# Computed electron affinity, band gap and ionisation energy of films with (10-10) faces

Values of electron affinity, band gap and ionisation energy were calculated for 8 films with (10-10) faces using r2SCAN in GPAW 26.7.0 and are tabulated here.

| crystal | crystal structure | film | electron affinity (eV) | band gap (eV) | ionisation energy (eV) |
|---|---|---|---|---|---|
| Mg3Se2S(10-10) | P-3m1 | 13.1 Å | 3.37 | 1.26 | 4.6 |
| GeSn(10-10) | wurtzite | 11.2 Å, H-capped | 3.77 | 0.73 | 4.5 |
| Cd2SeS(10-10) | P6_3mc | 7.3 Å | 4.47 | 1.45 | 5.9 |
| MgTe(10-10) | P6_422 | 10.3 Å | 3.48 | 2.39 | 5.9 |
| LiAgCl2(10-10) | R-3m | 5.4 Å | 3.37 | 2.87 | 6.2 |
| AlAs(10-10) | wurtzite | 14.0 Å | 3.75 | 1.83 | 5.6 |
| HgTe(10-10) | wurtzite | 12.0 Å | 4.43 | 0.69 | 5.1 |
| BeS(10-10) | wurtzite | 8.9 Å | 2.62 | 4.04 | 6.7 |

- There is a positive tendency: where the ionisation energy is higher, the band gap is usually larger.
- Cd2SeS(10-10) is an exception to this: its ionisation energy is higher than that of AlAs(10-10) (5.9 eV against 5.6 eV), yet its band gap is smaller (1.45 eV against 1.83 eV).
- The largest and smallest values of band gap are found for BeS(10-10) (4.04 eV) and HgTe(10-10) (0.69 eV) respectively.